Listed here are 11 crystals that contain gallium with their shear modulus, volume per atom and bulk modulus, all calculated with PET-OMAD-S using UPET.

```
crystal        structure  shear modulus (GPa)  volume per atom (Å³)  bulk modulus (GPa)
NaGaSi            P4/nmm                 14.7                  20.7               36.24
GaInBiAs            Pmm2                 18.2                  29.8               45.38
Ga4Bi2SbP          I-42m                 24.6                  27.5               49.51
AlGaSbAs            Pmm2                 32.4                  25.7               55.83
GaB2SbN2              Cm                 38.6                  15.1               58.28
Ga3BAs4            P-43m                 42.3                  20.1               74.74
Al2Ga4As3P2N          C2                 44.3                  19.4               82.02
Ga2InSbN2           P3m1                 19.2                  16.8               83.24
Nb3V3GaGe             R3                 56.3                  14.9              157.42
YSc2AlGaIn3N8         Cm                101.3                  11.5              183.81
ScAl6GaN8             Pm                 97.8                  11.0              186.68
```

The highest shear modulus in the table belongs to YSc2AlGaIn3N8, at 101.3 GPa, and the lowest to NaGaSi, at 14.7 GPa. There is a general tendency for a higher bulk modulus to be accompanied by a higher shear modulus.

The tendency does not hold for Ga2InSbN2 and GaB2SbN2. Here the crystal with the higher bulk modulus, Ga2InSbN2 (83.24 GPa against 58.28 GPa), has the lower shear modulus (19.2 GPa against 38.6 GPa). Taking the 4 crystals that contain aluminium separately gives a mean shear modulus of 69.0 GPa, while the remaining crystals average 30.6 GPa.